The following 10 crystals of space group Pmm2 were calculated with PBEsol in the unnamed code. The table gives their minimum optical phonon frequency, density and effective electron mass.

```json
[
  {"crystal": "ZnCdSeS", "min. optical phonon at Γ (cm⁻¹)": 59.5, "density (g/cm³)": 5.12, "electron mass (mₑ)": 0.1},
  {"crystal": "MgZn5Se6", "min. optical phonon at Γ (cm⁻¹)": 41.9, "density (g/cm³)": 4.97, "electron mass (mₑ)": 0.1},
  {"crystal": "MgCdSeS", "min. optical phonon at Γ (cm⁻¹)": 61.8, "density (g/cm³)": 4.07, "electron mass (mₑ)": 0.2},
  {"crystal": "BeCdSeS", "min. optical phonon at Γ (cm⁻¹)": 83.0, "density (g/cm³)": 4.74, "electron mass (mₑ)": 0.2},
  {"crystal": "SrCaAsI", "min. optical phonon at Γ (cm⁻¹)": 29.1, "density (g/cm³)": 3.17, "electron mass (mₑ)": 0.3},
  {"crystal": "ZrHfPb2O6", "min. optical phonon at Γ (cm⁻¹)": -56.8, "density (g/cm³)": 9.07, "electron mass (mₑ)": 0.3},
  {"crystal": "LaTaSn2O6", "min. optical phonon at Γ (cm⁻¹)": -164.9, "density (g/cm³)": 6.54, "electron mass (mₑ)": 0.4},
  {"crystal": "ZrHf2SnO8", "min. optical phonon at Γ (cm⁻¹)": -59.0, "density (g/cm³)": 8.62, "electron mass (mₑ)": 0.4},
  {"crystal": "Ta2NbVO10", "min. optical phonon at Γ (cm⁻¹)": -524.4, "density (g/cm³)": 6.61, "electron mass (mₑ)": 0.8},
  {"crystal": "Sr2ScNbO6", "min. optical phonon at Γ (cm⁻¹)": -106.8, "density (g/cm³)": 5.15, "electron mass (mₑ)": 1.1}
]
```

There is an inverse tendency: where the minimum optical phonon frequency is higher, the density is usually lower. One exception is ZrHfPb2O6 compared with LaTaSn2O6. Its minimum optical phonon frequency of -56.8 cm⁻¹ exceeds the -164.9 cm⁻¹ of LaTaSn2O6, while its density of 9.07 g/cm³ is higher than the 6.54 g/cm³ of LaTaSn2O6. Of the crystals listed, 5 contain oxygen. Their mean density is 7.20 g/cm³, while the others average 4.41 g/cm³. The density ranges from 3.17 g/cm³ for SrCaAsI to 9.07 g/cm³ for ZrHfPb2O6. Negative phonon frequencies in the table correspond to imaginary modes. They mark the structure as unstable in the form considered here.